Crystals of three elements compared by minimum direct gap, effective electron mass and effective hole mass

Using PBEsol as implemented in FLEUR, we obtain the minimum direct gap, effective electron mass and effective hole mass of 9 crystals of three elements, shown in the table. The structures come from a prior relaxation with r2SCAN. Only the mean atomic mass derives from the formula itself, not from the calculations.

| crystal | minimum direct gap (eV) | mean atomic mass (u) | electron mass (mₑ) | hole mass (mₑ) |
|---|---|---|---|---|
| LiAgCl2 (R-3m) | 2.787 | 46.43 | 0.374 | 1.0 |
| Ag3SI (R3) | 0.894 | 96.51 | 0.160 | 1.1 |
| HfRhP (half-Heusler) | 0.839 | 104.12 | 0.410 | 0.3 |
| HfGaAu (half-Heusler) | 0.853 | 148.39 | 0.365 | 0.7 |
| YGaO3 (Pnma) | 3.961 | 41.33 | 0.455 | 1.1 |
| ScAgS2 (P3m1) | 1.796 | 54.24 | 0.876 | 0.4 |
| Na2AgI3 (P-3m1) | 2.324 | 89.09 | 0.234 | 0.9 |
| Cd3SeS2 (Imm2) | 0.714 | 80.05 | 0.084 | 0.2 |
| TlSbO3 (R-3) | 2.562 | 74.83 | 0.760 | 0.9 |

The minimum direct gap mostly increases along with the effective hole mass: a larger effective hole mass usually comes with a larger minimum direct gap. Compared with TlSbO3, Ag3SI has a larger effective hole mass (1.1 mₑ against 0.9 mₑ) but a smaller minimum direct gap (0.894 eV against 2.562 eV), contrary to the trend.